### The maximum shift of a host atom, outward shift of the neighbours and density of states near the Fermi level of some point defects in crystals that contain selenium

The table gives calculated values for 9 point defects in crystals that contain selenium. It shows the maximum shift of a host atom, outward shift of the neighbours and density of states near the Fermi level. We used rev-vdW-DF2 in Quantum ESPRESSO for all of them.

| crystal | crystal structure | defect | max. shift of a host atom (Å) | mean outward shift of neighbours (Å) | DOS within 0.4 eV of the Fermi level (states/eV per atom) |
|---|---|---|---|---|---|
| TiMo3Te6Se2 | P3m1 | Se vacancy (next to 3 Ti), cell of 35 atoms | 2.203 | 0.86 | 0.20 |
| TiWSe4 | P-6m2 | Se vacancy (next to 3 Ti), cell of 23 atoms | 0.715 | 0.27 | 0.30 |
| HfMoTeSe3 | P3m1 | Se-on-Hf antisite, cell of 24 atoms | 0.162 | 0.11 | 0.29 |
| TaMoTe2Se2 | P3m1 | Te-on-Se antisite (next to 3 Mo), cell of 24 atoms | 0.092 | 0.05 | 0.48 |
| NbWTe2Se2 | P3m1 | W vacancy, cell of 23 atoms | 0.367 | 0.02 | 0.67 |
| Pt5TeSe8S | P3m1 | Pt vacancy (site 5 of 5), cell of 44 atoms | 0.118 | -0.01 | 0.35 |
| TaMoSe4 | P-6m2 | Se vacancy (next to 3 Mo), cell of 23 atoms | 0.039 | -0.03 | 0.49 |
| ZrPtSe3S | P3m1 | Zr vacancy, cell of 23 atoms | 0.076 | -0.03 | 0.44 |
| NbMoTe2Se2 | P-6m2 | Mo-on-Te antisite, cell of 24 atoms | 0.195 | -0.19 | 0.57 |

Crystals with a larger outward shift of the neighbours mostly have a lower density of states near the Fermi level. This is a trend, not a strict rule. The W vacancy in NbWTe2Se2 does not fit the trend when compared with the Zr vacancy in ZrPtSe3S. It has the larger outward shift of the neighbours of the two (0.02 Å and -0.03 Å). However, its density of states near the Fermi level is higher (0.67 states/eV per atom and 0.44 states/eV per atom). The Te-on-Se antisite in TaMoTe2Se2 and the Pt vacancy in Pt5TeSe8S do not follow the trend either. The density of states near the Fermi level of the Te-on-Se antisite in TaMoTe2Se2 (0.48 states/eV per atom) is higher than the density of states near the Fermi level of the Pt vacancy in Pt5TeSe8S (0.35 states/eV per atom). This is even though the outward shift of the neighbours of the Te-on-Se antisite in TaMoTe2Se2 (0.05 Å) is larger than that of the Pt vacancy in Pt5TeSe8S (-0.01 Å).